Calculations with the unnamed code at the r2SCAN level supply the band gap, ionisation energy, electron affinity and mean nearest-neighbour distance of the 14 films with (100) faces assembled in the table.

| crystal | crystal structure | film | band gap (eV) | ionisation energy (eV) | electron affinity (eV) | mean nearest-neighbour distance (Å) |
|---|---|---|---|---|---|---|
| SnO2(100) | rutile | 12.1 Å | 2.1 | 8.4 | 6.283 | 2.034 |
| GeO2(100) | rutile | 6.6 Å | 3.1 | 8.9 | 5.746 | 1.836 |
| InTlS2(100) | I4/mcm | 15.5 Å | 1.4 | 6.1 | 4.718 | 2.695 |
| Al2CuAgTe4(100) | I-42m | 12.1 Å | 1.0 | 5.3 | 4.324 | 2.571 |
| ZnO(100) | P4_2/mnm | 8.3 Å | 1.5 | 5.7 | 4.139 | 1.886 |
| Al3In2P5(100) | Imm2 | 8.0 Å | 1.9 | 5.8 | 3.958 | 2.375 |
| Zn3Hg2Se5(100) | Imm2 | 4.1 Å | 2.1 | 5.8 | 3.749 | 2.420 |
| GeSn4Te5(100) | I4 | 19.7 Å | 0.8 | 4.5 | 3.720 | 2.913 |
| In2BAs3(100) | Imm2 | 3.9 Å | 1.5 | 5.2 | 3.716 | 2.209 |
| Zn4TeSe2S(100) | I-42m | 5.7 Å | 2.5 | 6.1 | 3.554 | 2.453 |
| ZnCd4Te4Se(100) | I-4m2 | 4.5 Å | 2.2 | 5.6 | 3.432 | 2.659 |
| SrCaSb(100) | I4/mmm | 4.8 Å | 0.4 | 2.6 | 2.147 | 3.213 |
| SiO2(100) | P4_32_12 | 7.5 Å | 6.5 | 8.3 | 1.758 | 1.614 |
| Ba2Cu2O3(100) | – | 13 Å, Ba at the surface | 2.1 | 3.5 | 1.373 | 1.980 |

The data suggest that the ionisation energy is generally higher in crystals whose band gap is larger. One pair that goes against it is Ba2Cu2O3(100) and InTlS2(100). Although Ba2Cu2O3(100) has the larger band gap, 2.1 eV compared with 1.4 eV, its ionisation energy of 3.5 eV is lower than the 6.1 eV of InTlS2(100). At one end of the range of ionisation energies stands GeO2(100) with 8.9 eV, at the other SrCaSb(100) with 2.6 eV.